## On the density of states near the Fermi level and maximum atomic spin moment of point defects in crystals that contain tellurium

For 12 point defects in crystals that contain tellurium I calculated the density of states near the Fermi level and maximum atomic spin moment with rVV10, using VASP, and the following table sets out the results.

| crystal | crystal structure | defect | DOS within 0.4 eV of the Fermi level (states/eV per atom) | max. spin moment of an atom (μB) |
|---|---|---|---|---|
| TiMoTe4 | P-6m2 | 25% V | 0.41 | 1.189 |
| Hf5Te3Se7 | P3m1 | V-doped, cell of 45 atoms | 0.25 | 1.613 |
| ZrMo3Te8 | Pm | Fe-doped, cell of 24 atoms | 0.63 | 1.595 |
| GaTe | P6_3/mmc | Fe-doped, cell of 32 atoms | 0.18 | 2.904 |
| TiVP2Te6 | C2 | 16.7% Se | 0.60 | 1.911 |
| NbMoTe4 | P-6m2 | Fe-doped, cell of 24 atoms | 0.62 | 1.771 |
| TaMnTe2Se2 | P-6m2 | Ni-doped, cell of 24 atoms | 0.58 | 2.753 |
| VMoTe3S | P3m1 | Te vacancy (site 1 of 3), cell of 23 atoms | 0.46 | 0.222 |
| Cr2FeAuTe6 | R3 | Cr vacancy (7-fold site), cell of 29 atoms | 0.73 | 2.999 |
| VSnTe4 | P2/m | C interstitial, cell of 25 atoms | 0.69 | 1.329 |
| V3WTe4S4 | P3m1 | 6.25% I | 0.53 | 0.827 |
| VWTe2Se2 | P-6m2 | Se interstitial, cell of 25 atoms | 0.41 | 0.511 |

The maximum atomic spin moment ranges from 0.222 μB for the Te vacancy in VMoTe3S up to 2.999 μB for the Cr vacancy in Cr2FeAuTe6. I can make out no clear relation between density of states near the Fermi level and maximum atomic spin moment in this table. The mean maximum atomic spin moment is 0.960 μB for the 5 crystals that contain vanadium and 2.118 μB for all others.